Computed ionisation energy, band gap and electron affinity for films with (0001) faces

Below are 7 films with (0001) faces. The ionisation energy, band gap and electron affinity in the table come from LDA calculations run in CP2K 2026.2. These runs start from structures that had already been relaxed with PBEsol.

| crystal | crystal structure | film | ionisation energy (eV) | band gap (eV) | electron affinity (eV) |
|---|---|---|---|---|---|
| AlGaO3(0001) | R-3 | 8.8 Å | 7.0 | 3.653 | 3.376 |
| Sc2O3(0001) | P-3m1 | 22.2 Å | 7.3 | 3.523 | 3.768 |
| Y2O3(0001) | R-3c | 7.5 Å | 4.6 | 2.892 | 1.676 |
| Si3N4(0001) | P6_3/m | 7.3 Å | 6.2 | 1.875 | 4.329 |
| GaInO3(0001) | R-3 | 18.8 Å | 6.7 | 1.608 | 5.056 |
| In2S3(0001) | R-3c | 5.9 Å | 6.1 | 1.172 | 4.922 |
| K3Sb(0001) | P6_3/mmc | 5.3 Å | 2.5 | 0.522 | 1.970 |

K3Sb(0001) sits at the low end with a band gap of 0.522 eV, and AlGaO3(0001) at the high end with 3.653 eV. There is a tendency for the band gap to be larger where the ionisation energy is higher. GaInO3(0001) has a higher ionisation energy than Y2O3(0001) (6.7 eV vs. 4.6 eV), yet the band gap of GaInO3(0001) is smaller: 1.608 eV vs. 2.892 eV. Split the table into the 4 crystals that contain oxygen and the others: the mean band gap is 2.919 eV for the first group and 1.190 eV for the second.